The table below covers 18 crystals that contain oxygen. The volume per atom and density in it were calculated with MACE-MPA-0+D3(BJ), using MACE.

| crystal | volume per atom (Å³) | density (g/cm³) |
|---|---|---|
| LuBiS2O (P4/nmm) | 20.58 | 7.5 |
| Cs2SrV4O12 (P4/mmm) | 19.23 | 3.4 |
| SnSiO4 (C2/c) | 18.03 | 3.2 |
| CdPbO2 (P4mm) | 17.87 | 8.2 |
| ZnSnO2 (Imma) | 17.17 | 5.2 |
| AlPO4 (I-4) | 15.37 | 2.2 |
| KNaNbBiO6 (F-43m) | 13.87 | 5.5 |
| Hf3Ge3N4O6 (Amm2) | 12.57 | 7.5 |
| TaInO4 (P2/c) | 12.33 | 8.1 |
| YScTa2O8 (P2) | 12.33 | 7.0 |
| Lu2GaInO6 (R3) | 12.32 | 8.5 |
| Ca3AsPO8 (R3m) | 12.16 | 3.7 |
| AlFeBi2O6 (R3) | 11.98 | 8.3 |
| Al2CdSnO6 (P-3m1) | 11.65 | 5.4 |
| YCrO3 (Pnma) | 11.27 | 5.6 |
| Zr2TiSnO8 (I-42m) | 11.20 | 5.9 |
| ZrAl2PbO6 (Imm2) | 10.76 | 6.9 |
| SiGe2SnO8 (Imm2) | 9.82 | 5.9 |

Among these crystals, LuBiS2O has the largest volume per atom, 20.58 Å³, while SiGe2SnO8 has the smallest, 9.82 Å³. Knowing the volume per atom of a crystal in this table doesn't really tell you much about its density. So the density follows from two numbers, the mean atomic mass and the volume per atom. Divide the first by the second, in u and Å³, and multiply by 1.6605 to get g/cm³. Compare Lu2GaInO6 and Ca3AsPO8. Their volume per atom is nearly the same, 12.32 Å³ and 12.16 Å³, but their density differs clearly, 8.5 g/cm³ against 3.7 g/cm³. It is worth keeping in mind that some of these crystals exist only on paper. The calculations say nothing about whether each one can actually be made.